## Results for films that contain rhodium: mean nearest-neighbour distance, net spin moment per atom, surface energy and work function

Listed here are mean nearest-neighbour distance, net spin moment per atom, surface energy and work function for 6 films that contain rhodium. They were obtained from calculations with GPAW at the PBEsol level.

```
crystal,crystal structure,film,mean nearest-neighbour distance (Å),net moment per atom (μB),surface energy (J/m²),work function (eV)
Fe2CoRh(110),P4/mmm,4.1 Å,2.384,2.166,2.342,4.87
FeRh(110),CsCl type,6.3 Å,2.539,2.104,2.217,4.97
MnRh2Sn(110),Heusler,6.6 Å,2.614,1.098,1.641,4.59
AlCoRh(11-20),P3m1,5.4 Å,2.422,0.608,2.202,4.53
CoRh(11-20),R-3m,7.8 Å,2.458,1.129,2.610,4.49
MnRh(110),CsCl type,12.7 Å,2.557,2.027,2.275,4.62
```

The net spin moment per atom ranges from 0.608 μB for AlCoRh(11-20) to 2.166 μB for Fe2CoRh(110). The work function and the net spin moment per atom broadly rise together: a larger work function usually comes with a larger net spin moment per atom. FeRh(110) and Fe2CoRh(110) do not follow this tendency. FeRh(110) has the larger work function (4.97 eV against 4.87 eV), but its net spin moment per atom (2.104 μB) is smaller than that of Fe2CoRh(110) (2.166 μB).